The table below lists the volume per atom and heat capacity at 300 K of 8 crystals that contain magnesium, as calculated with PBEsol in VASP 6.6.1.

| crystal | volume per atom (Å³) | isobaric heat capacity at 300 K (J/(K·mol of atoms)) |
|---|---|---|
| MgTe (zinc blende) | 33.395 | 23.5 |
| Ba2Mg4Sb3As (Cm) | 30.320 | 24.1 |
| MgZnSeS (P3m1) | 22.544 | 22.9 |
| Mg4Ag4BiSb3 (P-43m) | 22.978 | 24.8 |
| Mg4SiSn (P4/mmm) | 23.223 | 23.5 |
| Mg2AgAu (P4/mmm) | 17.406 | 24.7 |
| K4Mg4SbP3 (I4mm) | 26.353 | 23.8 |
| Mg2AgRh (Heusler) | 15.889 | 24.0 |

With 24.8 J/(K·mol of atoms), Mg4Ag4BiSb3 shows the highest heat capacity at 300 K of the set, while MgZnSeS, with 22.9 J/(K·mol of atoms), shows the lowest. No consistent relation between the volume per atom and the heat capacity at 300 K can be seen in these data. A mean heat capacity at 300 K of 24.5 J/(K·mol of atoms) is found for the 3 entries that contain silver, compared with 23.6 J/(K·mol of atoms) for the rest of the table.

Whether each of these crystals can actually be synthesized is not shown by such calculations. Some are known only as hypothetical structures.